### Calculated surface energy and mean nearest-neighbour distance for films with (11-20) faces

Below are the surface energy and mean nearest-neighbour distance for 13 films with (11-20) faces. All values were calculated with PET-OMAD-S+D3(BJ) using UPET 0.3.1.

```
crystal            crystal structure    film  surface energy (J/m²)  mean nearest-neighbour distance (Å)
YScAlN3(11-20)                  P3m1   8.0 Å                    2.9                                2.070
GaInN2(11-20)                   R-3m   9.5 Å                    2.1                                2.057
AlBN2(11-20)                    P3m1   7.1 Å                    1.5                                1.589
AlGa2P3(11-20)                  P3m1   7.8 Å                    1.2                                2.318
AlP(11-20)                  wurtzite   7.7 Å                    1.2                                2.321
Al2InP3(11-20)                  P3m1   6.0 Å                    1.2                                2.360
MgZnSeS(11-20)                   R3m   8.0 Å                    0.7                                2.329
In5SbAs4(11-20)                  R3m   4.4 Å                    0.6                                2.617
ZnSe(11-20)                 wurtzite   7.9 Å                    0.6                                2.378
Cd5SeS4(11-20)                   R3m   4.2 Å                    0.6                                2.455
ZnCdSe2(11-20)                   R3m   4.1 Å                    0.5                                2.417
K4ZnAs2(11-20)                  R-3m  14.2 Å                    0.5                                2.809
Hg5Te2Se2S(11-20)                R3m   8.8 Å                    0.3                                2.601
```

Of all the crystals listed, YScAlN3(11-20) has the highest surface energy (2.9 J/m²) and Hg5Te2Se2S(11-20) the lowest (0.3 J/m²). On the whole, the surface energy is lower where the mean nearest-neighbour distance is larger. Against this tendency, In5SbAs4(11-20) has a larger mean nearest-neighbour distance than ZnCdSe2(11-20) (2.617 Å against 2.417 Å) and still a higher surface energy (0.6 J/m² against 0.5 J/m²). Splitting the table, the 3 crystals that contain nitrogen give a mean surface energy of 2.2 J/m² and the remaining ones 0.7 J/m².